# Crystals of two elements: calculated minimum direct gap and melting point

For 16 crystals of two elements, the minimum direct gap and melting point were determined by calculation. The method was r2SCAN and the code was VASP 6.6.1. Melting points come from a machine-learned potential, with a correction to r2SCAN.

\begin{tabular}{lrrr}
\hline
crystal & structure & minimum direct gap (eV) & melting point (K) \\
\hline
InCl & Cmcm & 1.5 & 372 \\
TlBr & Cmcm & 2.5 & 507 \\
K3P & P6\_3/mmc & 0.7 & 601 \\
RbAu & CsCl type & 1.9 & 655 \\
RbBr & CsCl type & 5.0 & 657 \\
CsCl & CsCl type & 5.9 & 734 \\
CsBr & rock salt & 4.9 & 788 \\
Rb2Se & antifluorite & 2.5 & 950 \\
NaCl & rock salt & 6.0 & 1041 \\
CdP2 & I4\_122 & 1.8 & 1074 \\
Cu2O & Pn-3m & 0.8 & 1225 \\
ZnTe & wurtzite & 1.8 & 1401 \\
Li2O & antifluorite & 6.4 & 1583 \\
MgS & wurtzite & 4.2 & 1807 \\
ZnO & wurtzite & 1.2 & 2015 \\
CaTe & rock salt & 3.1 & 2207 \\
\hline
\end{tabular}

Across the table, the melting point spans from 372 K in InCl up to 2207 K in CaTe. The data provide no clear evidence of a correlation between the melting point and the minimum direct gap. A mean melting point of 1608 K is obtained for the 3 crystals that contain oxygen, as opposed to 984 K for the rest of the set.